**Calculated change in volume per atom, distance to the site's neighbours and density of states near the Fermi level of point defects in crystals that contain phosphorus**

Below are change in volume per atom, distance to the site's neighbours and density of states near the Fermi level of 10 point defects in crystals that contain phosphorus, all computed with LDA in CP2K.

| crystal | crystal structure | defect | change in volume (%) | mean distance to neighbours (Å) | DOS within 0.4 eV of the Fermi level (states/eV per atom) |
|---|---|---|---|---|---|
| MoPI | P6_3mc | 25% Se | -2.5 | 2.537 | 0.36 |
| Ti2Pb2P3F3 | Pmmm | C-doped, cell of 30 atoms | -2.2 | 1.962 | 0.41 |
| AlGa2Sb2P | P3m1 | As-doped, cell of 24 atoms | -2.0 | 2.454 | 0.05 |
| P | Cmce | S-doped, cell of 24 atoms | -1.4 | 2.312 | 0.17 |
| MoP | WC type | 5.56% S | 0.0 | 2.423 | 0.36 |
| B4AsPN2 | P1 | 12.5% C | 0.6 | 1.544 | 0.09 |
| TiCrP | P-62m | 11.1% As | 1.3 | 2.332 | 0.60 |
| Ga3Sb2P | P3m1 | 16.7% Ge | 1.4 | 2.538 | 0.23 |
| As4P | Cm | Sb-doped, cell of 30 atoms | 1.8 | 2.655 | 0.15 |
| SiP2 | Pa-3 | Sb-doped, cell of 24 atoms | 4.1 | 2.590 | 0.14 |

Of all entries, TiCrP with 11.1% As has the highest density of states near the Fermi level (0.60 states/eV per atom) and As-doped AlGa2Sb2P the lowest (0.05 states/eV per atom). In this table, density of states near the Fermi level and change in volume per atom show no clear relation.